We calculate the minimum direct gaps of 8 crystals of space group P3m1 with AM05, using SIESTA, and collect the results in the table below. You start from structures that were already relaxed with r2SCAN. The column with the mean atomic mass follows from the formula and does not depend on the calculations.

```
crystal     minimum direct gap (eV)  mean atomic mass (u)
ZnCd5Se3S3                     0.84                  80.0
LaLuO3                         4.31                  72.4
Ga2BAs3                        0.27                  62.5
Zr2HfSiC4                      1.18                  54.6
HfTi2SiC4                      0.96                  43.8
HfSi2GeO8                      4.56                  36.3
ZrSi2GeO8                      4.60                  29.0
TiSi2GeO8                      4.56                  25.4
```

ZrSi2GeO8 has the largest minimum direct gap in the table, 4.60 eV, and Ga2BAs3 has the smallest, 0.27 eV. As the mean atomic mass rises, the minimum direct gap tends to fall. Compare LaLuO3 and HfTi2SiC4: the mean atomic mass is 72.4 u for LaLuO3 and 43.8 u for HfTi2SiC4, while the minimum direct gap is 4.31 eV and 0.96 eV. So LaLuO3 has the higher mean atomic mass but a larger minimum direct gap. The 4 crystals that contain oxygen have a mean minimum direct gap of 4.51 eV. The others average 0.81 eV.